**Crystals of space group I4/mcm: elastic constant C33, formation energy and shear modulus**

This table holds elastic constant C33, formation energy and shear modulus of 10 crystals of space group I4/mcm. None of it is measured. I calculated everything with r2SCAN in the unnamed code.

| crystal | C33 (GPa) | formation energy (eV/atom) | shear modulus (GPa) |
|---|---|---|---|
| CoMo2 | 459 | 0.118 | 119.6 |
| CuIr2 | 435 | 0.408 | 59.4 |
| Ta2Ni | 409 | -0.248 | 99.0 |
| V2Co | 390 | -0.031 | 65.0 |
| RuGe2 | 294 | -0.085 | 79.2 |
| CoGe2 | 274 | 0.050 | 76.8 |
| Hf2Co | 238 | -0.215 | 36.4 |
| Th2AlH4 | 218 | -0.513 | 68.1 |
| RuSn2 | 218 | -0.095 | 68.5 |
| Th2GaH4 | 215 | -0.591 | 67.6 |

The formation energy ranges from -0.591 eV/atom for Th2GaH4 to 0.408 eV/atom for CuIr2. Crystals with a higher formation energy mostly have a higher elastic constant C33 too. CoGe2 and Ta2Ni go against this. CoGe2 has the higher formation energy (0.050 eV/atom against -0.248 eV/atom), yet its elastic constant C33 is lower: 274 GPa against 409 GPa.